Crystals of space group P1: minimum direct gap and lattice parameter b

The 8 crystals of space group P1 in this table are compared by minimum direct gap and lattice parameter b. The calculations used AM05 and were run in SIESTA 5.4.2.

| crystal | minimum direct gap (eV) | b (Å) |
|---|---|---|
| Zr3HfO8 | 3.7 | 5.2021 |
| MgTiS3 | 0.2 | 6.1208 |
| Zr3HfS8 | 0.9 | 6.3412 |
| Cu4SiGeS6 | 0.5 | 6.3778 |
| Li4SiGeS6 | 2.6 | 6.5684 |
| Ag4SiGeS6 | 0.7 | 6.6393 |
| Zr3HfSe8 | 0.7 | 6.6923 |
| SiO2 | 6.1 | 7.0839 |

In this set of crystals, lattice parameter b and minimum direct gap appear to be unrelated. The 5 crystals that contain sulfur have a mean minimum direct gap of 1.0 eV. For the others the mean is 3.5 eV.